Crystals that contain magnesium: minimum direct gap, formation energy and volume per atom

This table collects calculated minimum direct gap, formation energy and volume per atom for 11 crystals that contain magnesium, obtained with rSCAN as implemented in GPAW 26.7.0.

| crystal | minimum direct gap (eV) | formation energy (eV/atom) | volume per atom (Å³) |
|---|---|---|---|
| MgO (rock salt) | 5.70 | −2.9845 | 9.3 |
| MgZn2O3 (P3m1) | 1.79 | −2.0394 | 11.8 |
| MgZnO2 (P3m1) | 2.13 | −2.2573 | 11.8 |
| Ba2MgWO6 (Fm-3m) | 3.38 | −2.9929 | 13.4 |
| Ba2MgTeO6 (Fm-3m) | 2.98 | −2.5412 | 13.4 |
| MgZn2S3 (P3m1) | 2.90 | −1.2136 | 20.5 |
| MgZnS2 (P3m1) | 3.04 | −1.3226 | 21.0 |
| MgZn2Se3 (P3m1) | 2.09 | −1.0420 | 23.8 |
| MgCdS2 (P3m1) | 2.45 | −1.2447 | 23.9 |
| MgHgS2 (P3m1) | 1.24 | −0.9638 | 24.4 |
| MgZnSe2 (P3m1) | 2.29 | −1.1444 | 24.4 |

Among these crystals, the largest minimum direct gap belongs to MgO, at 5.70 eV, and the smallest to MgHgS2, at 1.24 eV. There is a tendency for the minimum direct gap to be smaller where the formation energy is higher. This does not hold for MgZn2S3 and MgZn2O3. The formation energy of MgZn2S3 is higher (−1.2136 eV/atom against −2.0394 eV/atom), while its minimum direct gap is larger (2.90 eV against 1.79 eV). The minimum direct gap shows no steady trend along MgZnO2 2.13 eV, MgZnS2 3.04 eV, MgZnSe2 2.29 eV, where a single element is replaced by the next one down its group. MgO and Ba2MgWO6 have nearly the same formation energy (−2.9845 eV/atom and −2.9929 eV/atom) but clearly different values of minimum direct gap (5.70 eV and 3.38 eV).